I calculated the change in volume per atom and maximum gap near the Fermi level for 8 tin-doped crystals that contain nitrogen with PBE, using Quantum ESPRESSO, and list the results below.

| crystal | crystal structure | defect | change in volume (%) | max. gap near the Fermi level (eV) |
|---|---|---|---|---|
| AlGa3In4N8 | Pm | Sn-doped, cell of 32 atoms | 2.59 | 0.33 |
| Sc3AlN4 | R-3m | Sn-doped, cell of 32 atoms | 2.20 | 0.41 |
| Al3Ga2InN6 | P3m1 | Sn-doped, cell of 36 atoms | 2.65 | 0.61 |
| Al3GaIn2N6 | Cm | Sn-doped, cell of 36 atoms | 2.95 | 1.09 |
| ScInN2 | C2 | Sn-doped, cell of 36 atoms | 1.43 | 1.21 |
| Sc2AlInN4 | P2/m | Sn-doped, cell of 32 atoms | −0.45 | 1.46 |
| ScAlGa2N4 | P3m1 | Sn-doped, cell of 32 atoms | 3.13 | 1.84 |
| Al3InN4 | Pm | Sn-doped, cell of 32 atoms | 0.75 | 1.89 |

I see no clear relation between maximum gap near the Fermi level and change in volume per atom in this table.